Calculations with HSE06@PBE in GPAW supply the electron affinity, minimum direct gap and ionisation energy of the 7 films with (110) faces that contain nitrogen gathered in the following table. The structures used here had been relaxed beforehand with PBE.

```
crystal	crystal structure	film	electron affinity (eV)	minimum direct gap (eV)	ionisation energy (eV)
Al2B5N7(110)	–	9 Å, Al at the surface	2.39	1.391	3.78
MgHfN2(110)	I-42d	5.1 Å	2.37	2.260	4.61
NaGe2N3(110)	Cmc2_1	10.1 Å	2.44	3.355	5.57
GaInN2(110)	I-42d	6.8 Å	4.61	1.792	6.21
GaN(110)	zinc blende	9.6 Å	4.03	2.628	6.65
Ge2N2O(110)	Imm2	5.9 Å	4.75	2.966	7.32
Si2N2O(110)	Cmc2_1	14.2 Å	2.52	5.370	7.70
```

Between MgHfN2(110) and Ge2N2O(110) lies the full spread in electron affinity, from 2.37 eV to 4.75 eV. Where the electron affinity is larger, the ionisation energy is usually higher too. One exception is GaInN2(110): its electron affinity is larger than that of Si2N2O(110) (4.61 eV against 2.52 eV), yet its ionisation energy, 6.21 eV, is lower than that of Si2N2O(110), 7.70 eV.